The following table contains calculated gap between filled and empty levels and distance to the site's neighbours for 10 sodium-doped crystals. The calculations were done with PBE in VASP 6.6.1.

```
crystal,crystal structure,defect,gap between filled and empty levels (eV),mean distance to neighbours (Å)
Mg2NbAlO6,R3,"Na-doped, cell of 40 atoms",0.0,2.289
Mg2ZnCdO4,P4/mmm,"Na-doped, cell of 32 atoms",0.0,2.383
SrTiO3,cubic perovskite,"Na-doped, cell of 40 atoms",0.0,2.813
AgCl,rock salt,"Na-doped, cell of 32 atoms",1.0,2.831
K2LiAgS2,P-4m2,"Na-doped, cell of 24 atoms",1.3,3.129
Rb2Sn2O3,R-3m,"Na-doped, cell of 28 atoms",1.6,2.923
CsKPtBr3Cl3,R3m,"Na-doped, cell of 36 atoms",1.6,3.809
Rb2Hf2O5,P4/mmm,"Na-doped, cell of 36 atoms",2.0,3.192
Li2HfWO6,R3,"Na-doped, cell of 40 atoms",2.9,2.197
LiNbO3,R-3,"Na-doped, cell of 40 atoms",4.0,2.331
```

The gap between filled and empty levels and the distance to the site's neighbours do not appear to be related in any clear way here. I find a mean gap between filled and empty levels of 2.7 eV for the 3 crystals that contain lithium, and 0.9 eV for the rest.